Listed below are 11 films with (11-20) faces together with their work function and density of states near the Fermi level. All values were calculated with LDA using CP2K. All structures had been relaxed beforehand, with PBEsol.

```
crystal,crystal structure,film,work function (eV),DOS within 0.2 eV of the Fermi level (states/eV per atom)
CoNiSi4(11-20),R-3m,7.5 Å,5.15,0.437
Si7C(11-20),R3m,7.3 Å,5.01,0.233
ZrAs(11-20),P6_3/mmc,3.8 Å,4.82,0.552
Si2GeC(11-20),P3m1,5.2 Å,4.78,0.252
Al3NiCu(11-20),P3m1,4.1 Å,4.74,0.477
CrMoCN(11-20),P3m1,4.2 Å,4.69,0.595
Si7Pb(11-20),R3m,3.9 Å,4.63,0.332
ZnCrTe2(11-20),R-3m,3.9 Å,4.59,0.416
Cr2SbTe(11-20),P-6m2,8.0 Å,4.53,0.574
AlInSbAs(11-20),R3m,7.8 Å,4.17,0.274
CdPb(11-20),R-3m,10.1 Å,4.12,0.529
```

The work function cannot be told from the density of states near the Fermi level here, since no clear relation between the two is found.